**Table of formation energy and Debye temperature for crystals that contain gallium**

Below are 17 crystals that contain gallium with their formation energy and Debye temperature. All values were calculated with PBEsol using VASP 6.6.1.

```
crystal     structure  formation energy (eV/atom)  elastic Debye temperature (K)
Al5GaAsPN4         P3                       −0.78                         606.28
YAlGaN3          P2_1                       −1.23                         522.94
AlGa2P2N           Cm                       −0.46                         499.93
Al4GaAs3N2      I-4m2                       −0.42                         450.44
Ga4AsP3           R3m                       −0.37                         404.73
AlGa5As4P2       Pmm2                       −0.35                         369.19
Ga5As4P           R3m                       −0.33                         349.60
Ga6As5P          P3m1                       −0.31                         347.51
AlGa3SbAs3        R3m                       −0.26                         316.84
Ga3CuP2Te2      P-4m2                       −0.28                         302.39
AlGa2Ag3S6       P31m                       −0.52                         301.99
Ga3SbAs2         P3m1                       −0.22                         294.20
Ga2InAs3        I-4m2                       −0.25                         290.79
AlGa3Ir4        Im-3m                       −0.53                         287.97
GaSb2P3          Imm2                        0.03                         267.44
Al2GaInSb4      I-42m                       −0.10                         248.10
GaIn3Sb3P          Pm                       −0.07                         213.67
```

Debye temperature and formation energy tend to move in opposite directions in this table. Ga5As4P and AlGa3Ir4 do not fit. The Debye temperature is higher for Ga5As4P (349.60 K against 287.97 K), while the formation energy of Ga5As4P is higher (−0.33 eV/atom against −0.53 eV/atom). The highest Debye temperature in the table belongs to Al5GaAsPN4 (606.28 K), the lowest to GaIn3Sb3P (213.67 K).